This table covers 12 crystals of space group Aem2. The columns give band gap and volume per atom, calculated with rev-vdW-DF2 in VASP. The mean atomic mass is not a calculated result. It follows from the formula.

```
crystal,band gap (eV),volume per atom (Å³),mean atomic mass (u)
GaBSb2,0.000,21.8,81.0
Bi2SeO5,2.778,16.1,72.1
As5P,0.000,22.2,67.6
GaBAs2,0.000,21.9,57.6
GeSnO2,1.521,16.6,55.8
Ge2NF,0.484,14.8,44.6
MgSnO2,1.161,13.3,43.8
InBN2,0.936,11.4,38.4
GaBP2,0.000,19.5,35.6
GaBN2,2.568,10.9,27.1
ScBN2,0.000,9.7,20.9
AlBN2,2.256,10.1,16.5
```

A larger volume per atom mostly goes with a higher mean atomic mass. GaBP2 does not follow this. Its volume per atom is larger than that of Ge2NF, 19.5 Å³ against 14.8 Å³. Yet its mean atomic mass is lower: 35.6 u against 44.6 u.

As5P has the largest volume per atom in the table, 22.2 Å³. The smallest volume per atom belongs to ScBN2, with 9.7 Å³. 5 crystals contain nitrogen. Their mean volume per atom is 11.4 Å³. For the others it is 18.8 Å³.